## Calculated minimum direct gap and effective hole mass for crystals that contain tellurium

Here we compare 10 crystals that contain tellurium. We calculate their minimum direct gap and effective hole mass with LDA, using PySCF. The calculations start from crystal structures that r2SCAN+rVV10 has already relaxed.

| crystal | structure | minimum direct gap (eV) | hole mass (mₑ) |
|---|---|---|---|
| Ge4TeSe3 | Pm | 0.760 | 0.344 |
| Ge4Te3Se | Pmc2_1 | 0.394 | 0.110 |
| Ge2TeSe | Pmc2_1 | 0.700 | 0.399 |
| Mo4Te7Se | P3m1 | 0.604 | 1.378 |
| MoTe2 | P6_3/mmc | 0.994 | 1.305 |
| Ge4TeSe3 | P2_1/m | 0.642 | 0.461 |
| Pb4Bi4Te5Se5 | Pm | 0.528 | 0.223 |
| GeBi3SbTe7 | P3m1 | 0.410 | 0.120 |
| Mo4Te4Se3S | Pm | 0.974 | 1.059 |
| MoTeSe | P6_3mc | 1.230 | 1.028 |

Where the effective hole mass is larger, the minimum direct gap tends to be larger too. Compare Mo4Te7Se and Ge4TeSe3 (Pm). The effective hole mass of Mo4Te7Se is larger, 1.378 mₑ against 0.344 mₑ, but its minimum direct gap is smaller: 0.604 eV against 0.760 eV. Splitting the table, we find a mean minimum direct gap of 0.951 eV among the 4 crystals that contain molybdenum and 0.572 eV among the remaining ones.